For 13 point defects in crystals that contain lead, the gap between filled and empty levels and defect formation energy were calculated in Quantum ESPRESSO 7.5 with PBE, and the table collects the results.

```
crystal     crystal structure                                                                              defect  gap between filled and empty levels (eV)  defect formation energy (eV)
Au2Pb             cubic Laves                                                        Au vacancy, cell of 23 atoms                                      0.00                          0.54
PbSbBrO2                 I4mm                                                        Sb vacancy, cell of 24 atoms                                      0.00                          3.93
CdPb5TeS5                  Cm                                          Pb vacancy (site 3 of 5), cell of 23 atoms                                      0.00                          2.75
CdPbTeSe                  R3m       Te-on-Se antisite, −0.5% biaxial strain in the (0001) plane, cell of 28 atoms                                      0.05                          0.40
SiGe2Pb3C6               P31m                                                  C-on-Ge antisite, cell of 36 atoms                                      0.07                          4.40
SnPb2TeS2                P3m1                                                    S interstitial, cell of 25 atoms                                      0.26                          1.37
CaPbB4C4                 I422                                                 Pb-on-Ca antisite, cell of 40 atoms                                      0.33                          3.60
CdPb5Te6                 C2/m                                   Te-on-Pb antisite (site 2 of 3), cell of 24 atoms                                      0.59                          1.25
PbTiO3                   P4mm  O vacancy (2-fold site), +0.5% biaxial strain in the (001) plane, cell of 29 atoms                                      0.65                          4.72
MgPbTeSe                  R3m                                                        Se vacancy, cell of 27 atoms                                      0.67                          2.52
SrTi2PbO6                Pmm2                                                    O interstitial, cell of 31 atoms                                      2.25                          1.20
BaPbS2O8               Pmc2_1                                           O vacancy (site 6 of 6), cell of 23 atoms                                      3.22                          2.58
Ca3PbF8                 Pm-3m                                                 Pb-on-Ca antisite, cell of 24 atoms                                      4.65                          4.77
```

The Pb-on-Ca antisite in Ca3PbF8 had the highest defect formation energy, 4.77 eV, and the Te-on-Se antisite in CdPbTeSe the lowest, 0.40 eV. We saw no clear link between the defect formation energy and the gap between filled and empty levels of these crystals. All defects were treated as neutral, with energies referred to exchange of atoms with the pure elements.